# Crystals that contain copper: volume per atom, density and density of states near the Fermi level

We start from a table of 21 crystals that contain copper. The columns give the volume per atom, density and density of states near the Fermi level, which were obtained from r2SCAN calculations run in the unnamed code.

| crystal | structure | volume per atom (Å³) | density (g/cm³) | DOS within 0.2 eV of the Fermi level (states/eV per atom) |
|---|---|---|---|---|
| Cu2Se | Cmcm | 17.8 | 6.4 | 0.04 |
| CuBiH4 | Cmmm | 11.3 | 6.8 | 0.17 |
| Al3NiCu2 | P-3m1 | 12.4 | 5.9 | 0.18 |
| Cu3Sn | I4/mmm | 14.0 | 9.2 | 0.22 |
| NaCu4Sb2 | R-3m | 18.9 | 6.6 | 0.24 |
| In2Cu2Au | P3m1 | 17.8 | 10.3 | 0.25 |
| InCuAg2 | P-6m2 | 17.5 | 9.3 | 0.26 |
| AlCu3 | P4/mmm | 12.1 | 7.5 | 0.29 |
| Cu3Pt | Fm-3m | 12.6 | 12.7 | 0.30 |
| In2Cu3Ag | P3m1 | 16.6 | 8.8 | 0.31 |
| InCu2Ag | P-6m2 | 17.7 | 8.2 | 0.33 |
| Al3Cu | Cmmm | 14.7 | 4.1 | 0.34 |
| NiCu2Sn | F-43m | 13.4 | 9.4 | 0.36 |
| Al2CuAg | Heusler | 14.7 | 6.4 | 0.36 |
| Al6Cu | R-3 | 15.3 | 3.5 | 0.36 |
| CoCuGe2 | Pmn2_1 | 13.7 | 8.1 | 0.39 |
| ZrAlCuAg | P4mm | 16.5 | 7.3 | 0.59 |
| TaCu | WC type | 15.2 | 13.3 | 0.60 |
| Cu2AgRh | P3m1 | 13.6 | 10.3 | 0.70 |
| Nb2CuRu | I4/mmm | 15.2 | 9.6 | 0.72 |
| CuO | P4_2/mnm | 11.7 | 5.6 | 0.99 |

The largest volume per atom in the table belongs to NaCu4Sb2 (18.9 Å³). The smallest belongs to CuBiH4 (11.3 Å³). Comparing density of states near the Fermi level with volume per atom, we find no clear relation between the two in this table.